Magnesium-doped crystals: distance to the site's neighbours and change in volume per atom

This table covers 10 magnesium-doped crystals. For each crystal it gives distance to the site's neighbours and change in volume per atom. The values come from rVV10 calculations run in the unnamed plane-wave code.

```
crystal	crystal structure	defect	mean distance to neighbours (Å)	change in volume (%)
MoTe2	P6_3/mmc	Mg-doped, cell of 24 atoms	2.9127	1.7
GeSb2Te4	R3m	Mg-doped, cell of 28 atoms	2.8564	-0.1
InSe	R3m	Mg-doped, cell of 28 atoms	2.7593	-0.8
SbAsSe3	Pnma	Mg-doped, cell of 40 atoms	2.7453	-1.0
TiSe2	CdI2 type	Mg-doped, cell of 27 atoms	2.6900	0.6
ScVBr6	P-31m	Mg-doped, cell of 48 atoms	2.6744	-0.5
PtSe2	CdI2 type	Mg-doped, cell of 27 atoms	2.6682	1.4
HfS2	CdI2 type	Mg-doped, cell of 27 atoms	2.6059	-1.7
HgSe	P3_221	Mg-doped, cell of 24 atoms	2.6043	-1.1
NiSi2	fluorite	Mg-doped, cell of 48 atoms	2.5760	3.1
```

The largest distance to the site's neighbours in the table is that of Mg-doped MoTe2, 2.9127 Å. The smallest is that of Mg-doped NiSi2, 2.5760 Å. In this table, the distance to the site's neighbours and the change in volume per atom show no clear relation.